**Comparison of single layers by band gap and mean nearest-neighbour distance**

The table lists band gap and mean nearest-neighbour distance for 6 single layers, calculated with PBEsol in VASP.

\begin{tabular}{lrr}
\hline
crystal & band gap (eV) & mean nearest-neighbour distance (Å) \\
\hline
NbWMoSeS5 & 0.0 & 2.42 \\
Ga2Sb2Te3S3 & 0.4 & 2.45 \\
VSe2 & 0.0 & 2.47 \\
Ge4TeSe2S & 0.9 & 2.51 \\
Mo4Te4Se3S & 1.4 & 2.54 \\
Bi6Te5Se3S & 0.9 & 2.98 \\
\hline
\end{tabular}

Crystals with a larger band gap tend to have a larger mean nearest-neighbour distance as well. Compare Ga2Sb2Te3S3 with VSe2: the band gap of Ga2Sb2Te3S3 is larger at 0.4 eV (against 0.0 eV), but its mean nearest-neighbour distance of 2.45 Å is smaller than the 2.47 Å of VSe2.